Density, formation energy and volume per atom in a set of crystals that contain indium

Below you'll find density, formation energy and volume per atom of 9 crystals that contain indium, as calculated with revPBE+D3(BJ) in the unnamed code. These results say nothing about whether all the crystals can be made, and some of them exist only on paper.

```
crystal        structure  density (g/cm³)  formation energy (eV/atom)  volume per atom (Å³)
GaInAsN               Cm              6.2                        0.09                18.392
AlGa2InAs4            Pm              5.1                       −0.23                23.810
GaInAsP               Cm              5.1                       −0.19                23.815
AlGa2InSbAs3          Pm              5.2                       −0.18                25.243
AlGa2InSb2As2         Pm              5.2                       −0.10                26.754
In2SeS             P-3m1              5.2                       −0.54                27.317
GaInSbAs              Cm              5.6                       −0.08                28.305
AlGa2InSb3As          Pm              5.3                       −0.04                28.356
AlGa2InSb4            Pm              5.3                       −0.01                29.957
```

The highest formation energy in the table belongs to GaInAsN at 0.09 eV/atom, and the lowest to In2SeS at −0.54 eV/atom. There is a tendency for formation energy and density to rise together: where the formation energy is higher, the density is usually higher too. GaInAsP goes against this: its formation energy is higher than that of In2SeS (−0.19 eV/atom against −0.54 eV/atom), yet its density is lower, 5.1 g/cm³ against 5.2 g/cm³.